## Crystals of two elements compared by longitudinal speed of sound and density

This table covers 9 crystals of two elements. Its columns give the longitudinal speed of sound and density, computed with rVV10 using the unnamed code.

```
crystal  structure  longitudinal speed of sound (km/s)  density (g/cm³)
ZrSe2       Pca2_1                                4.45            5.739
YCu      CsCl type                                4.46            5.982
V2O5           P-1                                5.63            3.274
GeSe     rock salt                                4.59            5.333
GeTe     rock salt                                4.07            5.878
ZrSe2     I4_1/amd                                4.07            5.100
WTe2          Pa-3                                4.03            9.398
Te5Se           C2                                2.87            5.828
Sc2Se3        Pnma                                4.88            4.986
```

In the table, WTe2 has the highest density. That value is 9.398 g/cm³. At the other end sits V2O5, with 3.274 g/cm³. Put the density next to the longitudinal speed of sound. Where the density is higher, the longitudinal speed of sound is mostly lower. Not every pair follows this. For YCu, the density is 5.982 g/cm³, above the 5.100 g/cm³ of ZrSe2 (I4_1/amd). But the longitudinal speed of sound of YCu is 4.46 km/s, which is higher than the 4.07 km/s of ZrSe2 (I4_1/amd). Take GeTe and Te5Se. The density barely differs, 5.878 g/cm³ versus 5.828 g/cm³. The longitudinal speed of sound does differ, 4.07 km/s versus 2.87 km/s. Now split the table. 3 crystals contain tellurium. Their mean density is 7.035 g/cm³. The others average 5.069 g/cm³.